The table below lists the volume per atom and density of 9 crystals of three elements, calculated with PBEsol in VASP 6.6.1. The mean atomic mass requires no calculation of the crystal, as it is fixed by the chemical formula.

```
crystal   structure  volume per atom (Å³)  mean atomic mass (u)  density (g/cm³)
Na2SeO4        Fddd                14.025                    27             3.20
Mg4MoN4       P-43m                12.516                    28             3.67
TaSi4C5        P3m1                11.070                    35             5.30
Zn4AlGa7       Amm2                17.706                    65             6.07
Ba2Si3Ge       Imm2                25.447                    72             4.69
Al3BSb4       P-43m                26.230                    72             4.58
V2CrRh5        Amm2                13.090                    84            10.60
Zn2AgAu      P4/mmm                15.241                   109            11.87
Tl4PbI6        Pbam                37.758                   162             7.14
```

There is a general tendency for the density to be higher in crystals with a higher mean atomic mass. One departure from the trend concerns Al3BSb4 and TaSi4C5. With a mean atomic mass of 72 u, Al3BSb4 lies above TaSi4C5 at 35 u, but its density, 4.58 g/cm³, is lower than that of TaSi4C5, 5.30 g/cm³.

In the case of Al3BSb4 and TaSi4C5, the heavier atoms of Al3BSb4 are more than offset by its volume per atom of 26.230 Å³, compared with 11.070 Å³. As a result, Al3BSb4 is the less dense of the two. At the two ends of the range in density are Na2SeO4, with 3.20 g/cm³, and Zn2AgAu, with 11.87 g/cm³.